Computed refractive index and elastic constant C11 of selected crystals of space group Fm-3m

In the table, calculated values of the refractive index and elastic constant C11 are given for 9 crystals of space group Fm-3m. The calculations were performed with Quantum ESPRESSO at the PBEsol level.

| crystal | long-wavelength refractive index | C11 (GPa) |
|---|---|---|
| Sr2TaGaO6 | 2.13 | 301.42 |
| Cs2NaScCl6 | 1.74 | 44.22 |
| Cs2NaInF6 | 1.54 | 63.55 |
| NaPF6 | 1.29 | 54.16 |
| Cs2SnF6 | 1.46 | 22.53 |
| Cs2NiF6 | 1.54 | 28.27 |
| Ba2TiPbO6 | 2.47 | 261.99 |
| Ba2ZnWO6 | 2.24 | 199.94 |
| Na2PtH6 | 1.85 | 44.63 |

The elastic constant C11 ranges from 22.53 GPa for Cs2SnF6 to 301.42 GPa for Sr2TaGaO6. Where the elastic constant C11 is higher, the refractive index is mostly higher too. Not every pair fits. For NaPF6 the elastic constant C11 is 54.16 GPa and the refractive index is 1.29. For Cs2NiF6 they are 28.27 GPa and 1.54. The refractive index of NaPF6 is lower, although its elastic constant C11 is higher. The 3 crystals that contain oxygen have a mean elastic constant C11 of 254.45 GPa, while the mean for the others is 42.89 GPa.